**Crystals with the zinc-blende structure and their bulk modulus and mean nearest-neighbour distance**

The table that follows gathers 8 crystals with the zinc-blende structure together with their bulk modulus and mean nearest-neighbour distance. The values are not measured but calculated, with PBEsol+D3 as implemented in SIESTA 5.4.2.

| crystal | bulk modulus (GPa) | mean nearest-neighbour distance (Å) |
|---|---|---|
| AlN | 202.0 | 1.892 |
| BP | 162.7 | 1.965 |
| InN | 128.5 | 2.169 |
| CdO | 112.1 | 2.192 |
| GaP | 82.4 | 2.358 |
| AlP | 87.4 | 2.369 |
| GaAs | 71.4 | 2.452 |
| InP | 66.7 | 2.547 |

The highest bulk modulus in the table belongs to AlN and the lowest to InP. I find that bulk modulus and mean nearest-neighbour distance tend to move in opposite directions: where the bulk modulus is higher, the mean nearest-neighbour distance is usually smaller. I note an exception in AlP and GaP. Although AlP has a higher bulk modulus (87.4 GPa) than GaP (82.4 GPa), its mean nearest-neighbour distance of 2.369 Å is larger than the 2.358 Å found for GaP.